# Band gap, surface energy and ionisation energy of films that contain sulfur from calculation

We calculated the band gap, surface energy and ionisation energy of 8 films that contain sulfur using PBE as implemented in VASP, and the results are collected in the following table.

```
crystal           crystal structure    film  band gap (eV)  surface energy (J/m²)  ionisation energy (eV)
As2Te2S(010)                   C2/m   3.9 Å            1.0                   0.10                    5.16
In2Te2S(010)                     Cm   8.5 Å            1.3                   0.16                    5.46
BaSnS2(010)                  P2_1/c  18.7 Å            1.8                   0.19                    3.92
NaS2(110)                     I-42d   3.4 Å            2.3                   0.20                    5.25
Ag2S(100)                      Cmcm   6.9 Å            1.4                   0.26                    5.29
MgZnSeS(11-20)                  R3m   4.0 Å            3.0                   0.29                    6.29
Zn2Cd3Se3S2(010)                 Cm   8.3 Å            1.6                   0.29                    5.85
Zn3SO2(100)                    Imm2   6.9 Å            1.8                   0.50                    6.06
```

The ionisation energy and the surface energy tend to increase together, so that crystals whose ionisation energy is higher mostly show a higher surface energy. Not all pairs follow the trend. For In2Te2S(010), the ionisation energy is higher than for NaS2(110) (5.46 eV against 5.25 eV), while the surface energy of In2Te2S(010) (0.16 J/m²) is lower than that of NaS2(110) (0.20 J/m²). The 3 crystals that contain zinc have a mean ionisation energy of 6.07 eV, while the remaining ones average 5.02 eV. The ionisation energy is highest for MgZnSeS(11-20) (6.29 eV) and lowest for BaSnS2(010) (3.92 eV).